## Computed values of band gaps for crystals of three elements

The table below lists the band gaps of 10 crystals of three elements, as I calculated them with PBE+D3(BJ) in VASP 6.6.1. Before the calculations, the crystal structures had been relaxed with r2SCAN. The mean atomic mass is listed for reference and follows from the formula alone.

```
crystal	structure	mean atomic mass (u)	band gap (eV)
Li2SiO3	Cmc2_1	15	5.40
ZnSiN2	Pna2_1	30	3.40
MgGa2O4	Imma	33	2.77
Al4GaP5	Imm2	33	1.60
Be4Se3S5	P1	36	0.76
Al8CuAg3	C222	50	0.00
SiGe5Sn2	P3m1	79	0.00
Rb3K3Bi2	P-6m2	99	0.00
CuAg11Sn4	Fmm2	108	0.00
Li3ZnAg4	Im-3m	65	0.00
```

Separating out the 3 crystals that contain silicon gives a mean band gap of 2.93 eV for them and 0.73 eV for the rest. Crystals with a larger band gap mostly have a lower mean atomic mass.